### Crystals of space group Pmm2 that contain oxygen: calculated band gap and effective electron mass

We calculated band gap and effective electron mass for 9 crystals of space group Pmm2 that contain oxygen. The method was r2SCAN, and the program was VASP. All structures come from an earlier relaxation with PBEsol.

\begin{tabular}{lrr}
\hline
crystal & band gap (eV) & electron mass (mₑ) \\
\hline
Ba2ScNbO6 & 1.4 & 0.855 \\
Mg2ZnCdO4 & 1.9 & 0.274 \\
Ba3ZrTi2O9 & 2.6 & 0.812 \\
ZrSnPb2O6 & 2.8 & 0.349 \\
Ba2LaNbO6 & 2.9 & 1.501 \\
KTi2BiO6 & 3.0 & 1.264 \\
ScTaPb2O6 & 3.1 & 0.328 \\
BaZr2SnO6 & 3.2 & 0.796 \\
BaZr2PbO6 & 3.9 & 0.687 \\
\hline
\end{tabular}

No clear pattern links the band gap to the effective electron mass in this set. For the band gap, Ba2ScNbO6 marks the low end of the table and BaZr2PbO6 the high end. For the 3 crystals that contain lead, the mean band gap is 3.3 eV. For the rest it is 2.5 eV.